### Computed Fermi velocity and density of states near the Fermi level across crystals of space group R-3m that contain zinc

For each of 7 crystals of space group R-3m that contain zinc, the table gives the Fermi velocity and density of states near the Fermi level as calculated with LDA in VASP 6.6.1.

| crystal | mean Fermi velocity (×10⁵ m/s) | DOS within 0.2 eV of the Fermi level (states/eV per atom) |
|---|---|---|
| Zn2TeSe | 6.471 | 0.32 |
| LiZn | 10.123 | 0.31 |
| ZnAu3 | 10.355 | 0.29 |
| ZnAg | 11.963 | 0.27 |
| ZnCu3 | 10.521 | 0.27 |
| ZnCu | 11.509 | 0.27 |
| ZnAg3 | 11.998 | 0.25 |

Zn2TeSe has the highest density of states near the Fermi level (0.32 states/eV per atom), while ZnAg3 has the lowest density of states near the Fermi level (0.25 states/eV per atom). Where the Fermi velocity is higher, the density of states near the Fermi level is mostly lower. With one element replaced by the next one down its group each time, the density of states near the Fermi level changes direction along the way: ZnCu3 0.27 states/eV per atom, ZnAg3 0.25 states/eV per atom, ZnAu3 0.29 states/eV per atom.